### Summary of ionisation energy, band gap and electron affinity for films that contain gallium

All values in the table are calculated. They cover the ionisation energy, band gap and electron affinity of 10 films that contain gallium and come from PBE+D3(BJ) runs in Quantum ESPRESSO 7.5. The crystal structures had been relaxed beforehand with PBE.

<table>
<tr><th>crystal</th><th>crystal structure</th><th>film</th><th>ionisation energy (eV)</th><th>band gap (eV)</th><th>electron affinity (eV)</th></tr>
<tr><td>AlGa2P2N(010)</td><td>–</td><td>7 Å, P at the surface</td><td>5.53</td><td>1.74</td><td>3.793</td></tr>
<tr><td>AlGaPN(11-20)</td><td>P3m1</td><td>7.0 Å</td><td>5.25</td><td>1.46</td><td>3.786</td></tr>
<tr><td>GaInAsN(11-20)</td><td>–</td><td>8 Å, As at the surface</td><td>5.08</td><td>0.52</td><td>4.555</td></tr>
<tr><td>Al2Ga2BiSbP2(11-20)</td><td>–</td><td>8 Å, Bi at the surface</td><td>4.76</td><td>1.07</td><td>3.691</td></tr>
<tr><td>GaInAsP(11-20)</td><td>R3m</td><td>12.4 Å</td><td>5.06</td><td>0.94</td><td>4.121</td></tr>
<tr><td>AlGaSbP(11-20)</td><td>–</td><td>8 Å, Sb at the surface</td><td>5.06</td><td>1.19</td><td>3.873</td></tr>
<tr><td>Al2Ga2SbP2N(11-20)</td><td>–</td><td>8 Å, N at the surface</td><td>5.24</td><td>1.30</td><td>3.949</td></tr>
<tr><td>Ga2In2SbAsN2(11-20)</td><td>–</td><td>8 Å, Sb at the surface</td><td>4.84</td><td>0.42</td><td>4.425</td></tr>
<tr><td>AlGa2SbPN(010)</td><td>–</td><td>7 Å, Sb at the surface</td><td>5.12</td><td>1.50</td><td>3.620</td></tr>
<tr><td>Ga2SbAs(11-20)</td><td>R3m</td><td>8.5 Å</td><td>4.72</td><td>0.76</td><td>3.957</td></tr>
</table>

- AlGa2P2N(010) has the highest ionisation energy in the table (5.53 eV), and Ga2SbAs(11-20) the lowest ionisation energy (4.72 eV).
- The ionisation energy generally follows the band gap: where one is larger, the other is usually higher.
- Not every pair fits. Al2Ga2BiSbP2(11-20) has a band gap of 1.07 eV and GaInAsN(11-20) one of 0.52 eV, yet the ionisation energy of Al2Ga2BiSbP2(11-20) (4.76 eV) is lower than that of GaInAsN(11-20) (5.08 eV).
- Averaged over the 6 crystals that contain nitrogen, the ionisation energy is 5.18 eV. For the others it is 4.90 eV.